For 15 crystals that contain molybdenum we tabulate the Fermi velocities. These are computed results, obtained with LDA (VWN) using FLEUR MaX-R8.1. Note for reference: the atomic positions and cells were relaxed with PBE before these calculations were run. We include the mean atomic mass for comparison, but it is derived from the formula rather than from the calculations.

```
crystal	mean Fermi velocity (×10⁵ m/s)	mean atomic mass (u)
TiAlWMo (F-43m)	2.404	88.7
HfMoP2 (Imm2)	2.935	84.1
TiMoN2 (P-3m1)	3.485	43.0
ZrMoN2 (P-3m1)	3.488	53.8
VMoSi2 (Cmmm)	4.733	50.8
ZrMoN2 (R-3m)	4.806	53.8
WMoN2 (Pmm2)	5.191	77.0
NbMoCN (R3m)	5.197	53.7
Nb3Mo (Fm-3m)	5.735	93.7
MoN (NiAs type)	6.871	55.0
TaMo2 (Fmmm)	7.376	124.3
W2Mo (P-3m1)	7.536	154.5
WMo2 (Fmmm)	7.570	125.2
NbMo2 (Fmmm)	7.584	94.9
WMo (Cmmm)	7.614	139.9
```

The highest Fermi velocity in the table belongs to WMo, at 7.614 ×10⁵ m/s, and the lowest to TiAlWMo, at 2.404 ×10⁵ m/s. As a general trend, a crystal with a higher mean atomic mass tends to have a higher Fermi velocity too. Compare TiAlWMo with NbMoCN. The mean atomic mass is 88.7 u for TiAlWMo and 53.7 u for NbMoCN, so TiAlWMo has the higher mean atomic mass, but its Fermi velocity is lower: 2.404 ×10⁵ m/s against 5.197 ×10⁵ m/s. Compare also HfMoP2 with ZrMoN2 (R-3m). Of the two, HfMoP2 has the higher mean atomic mass, 84.1 u as opposed to 53.8 u, and yet the lower Fermi velocity, 2.935 ×10⁵ m/s as opposed to 4.806 ×10⁵ m/s.